Results for crystals that contain zinc: elastic constant C11 and shear modulus

We report the elastic constant C11 and shear modulus of 11 crystals that contain zinc. All values were computed with rigid-ion Morse in LAMMPS.

```
crystal         structure  C11 (GPa)  shear modulus (GPa)
CaZnO2               P3m1     106.70                 8.96
ZnO              P4_2/mnm     141.82                29.06
CaZn5O6              P31m     183.05                31.06
MgZnO2              I-42d     152.87                33.79
MgZn2O3              P3m1     210.33                35.09
ZnO                P6_3mc     208.11                38.71
MgZn3Si2Sn2O12         R3     324.56                67.88
Ca4ZnO5            I4/mmm     204.92                68.63
Ti2MnZnO6              R3     310.72                70.45
ZnAl2O4            spinel     292.97                87.28
Mg3ZnO4              R-3m     314.38               103.61
```

- Mg3ZnO4 has the highest shear modulus in the table, at 103.61 GPa. CaZnO2 has the lowest, at 8.96 GPa.
- We observe a positive trend between the shear modulus and the elastic constant C11. Exceptions may occur.
- The trend does not hold for ZnAl2O4 and MgZn3Si2Sn2O12. ZnAl2O4 has a shear modulus of 87.28 GPa, which is higher than the 67.88 GPa of MgZn3Si2Sn2O12. Its elastic constant C11 of 292.97 GPa is still lower than the 324.56 GPa of MgZn3Si2Sn2O12.
- MgZn3Si2Sn2O12 and Ca4ZnO5 have nearly the same shear modulus, at 67.88 GPa and 68.63 GPa. Their elastic constants C11 differ clearly, at 324.56 GPa and 204.92 GPa.